The entries in the table are the densities of states near the Fermi level of 8 crystals that contain yttrium, computed with TPSS in VASP. The atomic positions and cell shapes had already been relaxed with PBEsol before the present calculations. Unlike the other columns, the mean atomic mass needs no calculation. It is fixed by the formula alone. A calculation of this kind does not establish that a crystal can be made, and some of the crystals considered here exist only on paper.

```
crystal    structure  mean atomic mass (u)  DOS within 0.2 eV of the Fermi level (states/eV per atom)
YSc2N3        I4/mmm                    37                                                      0.019
YSc2N3         P-3m1                    37                                                      0.022
YTlCdN2         Pmm2                    87                                                      0.043
YB6            Pm-3m                    22                                                      0.119
YAlGe           Cmcm                    63                                                      0.258
Y2GaBSb4          Pm                    93                                                      0.299
YAlPb           Cmcm                   108                                                      0.398
Y2CdPdSn4     P4/mmm                   109                                                      0.445
```

There is a general tendency in the table for the mean atomic mass to be higher when the density of states near the Fermi level is higher. YB6 and YSc2N3 (I4/mmm) go against this trend. YB6 has the higher density of states near the Fermi level of the two (0.119 states/eV per atom against 0.019 states/eV per atom), yet its mean atomic mass, 22 u, is lower than that of YSc2N3 (I4/mmm), 37 u. The 3 crystals that contain nitrogen have a mean density of states near the Fermi level of 0.028 states/eV per atom, compared with 0.304 states/eV per atom for the rest. Of the crystals listed, Y2CdPdSn4 has the highest density of states near the Fermi level, 0.445 states/eV per atom, and YSc2N3 (I4/mmm) the lowest, 0.019 states/eV per atom.